# Crystals of space group P3m1: volume per atom and formation energy

For 15 crystals of space group P3m1, we calculated volume per atom and formation energy with r2SCAN, using the unnamed plane-wave code. The results are given in the following table. Unlike the other columns, the mean atomic mass is taken from the formula and not from the calculations.

```
crystal      volume per atom (Å³)  formation energy (eV/atom)  mean atomic mass (u)
Cd4Te2SeS                    31.0                     -0.6457                   102
Al3Ga2InAs6                  23.7                     -0.5089                    65
Cd6TeSeS4                    27.4                     -0.7439                    84
Ga5InSb6                     29.9                     -0.2054                    99
Zn2CdSe2S                    23.6                     -0.8420                    72
YGa2BN4                      11.6                     -0.5473                    37
Si5Sn                        22.4                      0.1105                    43
Si7PbC8                      11.2                     -0.0107                    31
Si7Pb5                       28.2                      0.3977                   103
VMo2SiC4                     11.8                      0.1840                    40
InAuPdSb                     21.4                     -0.3546                   135
Ga6AsPN4                     14.3                     -0.3089                    48
CoNi2Mo2Si4                  13.8                     -0.0632                    53
AlAsN2                       14.3                     -0.3148                    32
Al6SbAs3P2                   23.1                     -0.5639                    48
```

The mean atomic mass and the volume per atom tend to rise together: a higher mean atomic mass usually comes with a larger volume per atom. Against this trend, InAuPdSb has a higher mean atomic mass than Al3Ga2InAs6 (135 u versus 65 u), and still the volume per atom of InAuPdSb is smaller: 21.4 Å³ against 23.7 Å³. The comparison of CoNi2Mo2Si4 with Si5Sn also runs against the tendency. Although the mean atomic mass of CoNi2Mo2Si4 is higher (53 u against 43 u), its volume per atom of 13.8 Å³ is smaller than the 22.4 Å³ found for Si5Sn.